Table lists 8 crystals that contain sulfur with volume per atom and longitudinal speed of sound, calculated with PBEsol in the unnamed plane-wave code.

```
crystal             volume per atom (Å³)  longitudinal speed of sound (km/s)
ZnHg3Te2S2 (Cm)                   27.904                               3.167
Cd6Se5S (P3m1)                    27.540                               3.645
Mg2CdHg3S6 (Cm)                   24.264                               3.860
MgHgS2 (I-42d)                    23.847                               4.008
BaSrCu2S2F2 (P4mm)                17.232                               4.665
Y4Cu4SeS3O4 (I4mm)                14.950                               5.165
ZnGa2CdCu2S6 (P1)                 19.397                               5.177
ZnBeS2 (I-42d)                    16.479                               6.591
```

In most rows a higher longitudinal speed of sound goes with a smaller volume per atom. ZnGa2CdCu2S6 vs BaSrCu2S2F2: the longitudinal speed of sound of ZnGa2CdCu2S6 is higher (5.177 km/s vs 4.665 km/s), its volume per atom larger (19.397 Å³ vs 17.232 Å³). Contrary to the trend.

Of all entries, ZnHg3Te2S2 has the largest volume per atom and Y4Cu4SeS3O4 the smallest (27.904 Å³ and 14.950 Å³). Crystals that contain copper: 3, mean volume per atom 17.193 Å³. All others: mean 24.007 Å³.